### Computed values of mean nearest-neighbour distance and surface energy for films with (100) faces

The table below lists the mean nearest-neighbour distance and surface energy of 19 films with (100) faces, all calculated with PET-OMAD-S in UPET.

```
crystal          crystal structure    film  mean nearest-neighbour distance (Å)  surface energy (J/m²)
WSiGe(100)                    C2/m   4.0 Å                               2.5630                   1.97
W3Mo2(100)                    C2/m  19.2 Å                               2.6560                   3.61
Li2VO2F(100)                  C2/m   8.8 Å                               1.9052                   1.88
ZrHfC2(100)                 P4/nmm   6.6 Å                               2.1584                   3.43
CuBiSeO(100)                P4/nmm   5.9 Å                               2.2800                   0.61
InAlN2(100)                 Pna2_1   5.8 Å                               1.8698                   1.61
WO2(100)                    rutile  10.0 Å                               1.9341                   1.66
InAg2IN2(100)                I-4m2   8.5 Å                               2.2670                   0.56
ZrCo2Si2(100)               I4/mmm   7.4 Å                               2.3236                   2.69
MgSiN2(100)                 Pna2_1   5.3 Å                               1.7478                   1.83
RuB2(100)                     Pmmn   4.3 Å                               1.8523                   2.90
ZrHfO4(100)                   Pmmn   5.4 Å                               2.0588                   1.84
Nb4CN2(100)                 I4/mmm   6.6 Å                               2.1155                   1.63
HfMoN2(100)                   Pnnm   5.0 Å                               2.0996                   2.04
AlIn2As3(100)                I-4m2   4.2 Å                               2.5161                   0.53
CaZn2Ge2(100)               P4/nmm   4.2 Å                               2.6077                   0.78
RuTeSe(100)                 Pmn2_1   7.9 Å                               2.4229                   1.16
CuAsS(100)                    Pnma   5.6 Å                               2.2129                   0.42
Ti2AlPt2As(100)             Pmn2_1   3.9 Å                               2.4999                   1.62
```

In this table the mean nearest-neighbour distance and the surface energy show no clear relation to each other.